For 11 crystals of the NiAs type, the lattice parameter c and volume per atom were calculated with PET-OMat-S, using UPET. The values are collected below. Unlike the other columns, the mean atomic mass comes from the formula, not from the calculations.

| crystal | c (Å) | mean atomic mass (u) | volume per atom (Å³) |
|---|---|---|---|
| SmTe | 7.7099 | 138.98 | 31.61 |
| AgTe | 5.8838 | 117.73 | 25.52 |
| MnTe | 6.0029 | 91.27 | 23.25 |
| CuRh | 8.5815 | 83.23 | 13.19 |
| SnP | 6.8375 | 74.84 | 22.30 |
| NaS | 8.2473 | 27.52 | 20.46 |
| AlP | 5.8510 | 28.98 | 16.17 |
| GaSn | 6.0820 | 94.22 | 24.95 |
| VAs | 6.5027 | 62.93 | 15.34 |
| MgS | 6.1883 | 28.18 | 17.96 |
| LuTe | 7.8482 | 151.28 | 27.49 |

Of the crystals in the table, SmTe has the largest volume per atom, 31.61 Å³, and CuRh the smallest, 13.19 Å³. Crystals with a larger volume per atom mostly have a higher mean atomic mass as well, though not in every case. Compare NaS and CuRh: the volume per atom is 20.46 Å³ for NaS and 13.19 Å³ for CuRh, while the mean atomic mass is 27.52 u and 83.23 u. So here the larger volume per atom goes with the lower mean atomic mass. Split by whether they contain tellurium, the crystals give mean volumes per atom of 26.97 Å³ (the 4 that do) and 18.62 Å³ (the rest).